The rows hold 17 crystals with the rock-salt structure. Their formation energy and elastic constant C44 are calculated values, obtained with PET-MAD-S 1.6 in UPET.

| crystal | formation energy (eV/atom) | C44 (GPa) |
|---|---|---|
| GeC | 1.2595 | 200.0 |
| GaSb | 0.0634 | 9.9 |
| GaP | -0.0272 | 49.6 |
| InP | -0.1002 | 43.6 |
| GeS | -0.1714 | 21.3 |
| PbTe | -0.5276 | 9.9 |
| VC | -0.5849 | 136.8 |
| CdSe | -0.6602 | 27.2 |
| TaN | -0.9797 | 9.1 |
| TiAs | -0.9853 | 51.4 |
| TiP | -1.2236 | 47.5 |
| LiBr | -1.8386 | 20.5 |
| TiN | -1.9928 | 118.6 |
| YN | -2.0097 | 120.8 |
| LuS | -2.1679 | 29.2 |
| LaS | -2.4511 | 29.5 |
| NaF | -2.9697 | 26.7 |

GeC has the highest elastic constant C44 in the table, 200.0 GPa. TaN has the lowest elastic constant C44, 9.1 GPa. The elastic constant C44 does not follow the formation energy in any clear way. Going down a group gives TiN 118.6 GPa, TiP 47.5 GPa, TiAs 51.4 GPa. The elastic constant C44 does not keep to one direction.